This table collects 10 crystals of space group R-3m. Their density and electronic permittivity were calculated with VASP 6.6.1 at the PBE+D3(BJ) level.

| crystal | density (g/cm³) | electronic relative permittivity |
|---|---|---|
| CsNaF2 | 4.2 | 2.28 |
| CaCl2 | 2.3 | 2.83 |
| MgCl2 | 2.4 | 2.88 |
| CdCl2 | 4.1 | 3.47 |
| ZnCl2 | 3.5 | 3.56 |
| CdBr2 | 5.2 | 4.14 |
| Cd2I3Cl | 5.3 | 4.76 |
| HfNCl | 7.5 | 5.17 |
| CdI2 | 5.7 | 5.31 |
| ZrNCl | 4.5 | 5.61 |

Among the crystals in the table, ZrNCl has the highest electronic permittivity at 5.61, and CsNaF2 has the lowest at 2.28. There is a general trend in the table for the density to be higher where the electronic permittivity is higher. The trend does not hold for MgCl2 and CsNaF2. MgCl2 has a higher electronic permittivity than CsNaF2 (2.88 and 2.28). Its density of 2.4 g/cm³ is still lower than the 4.2 g/cm³ of CsNaF2. Take CdCl2 3.47, CdBr2 4.14, CdI2 5.31: a single element moves down its group from one entry to the next, and the electronic permittivity goes up every time.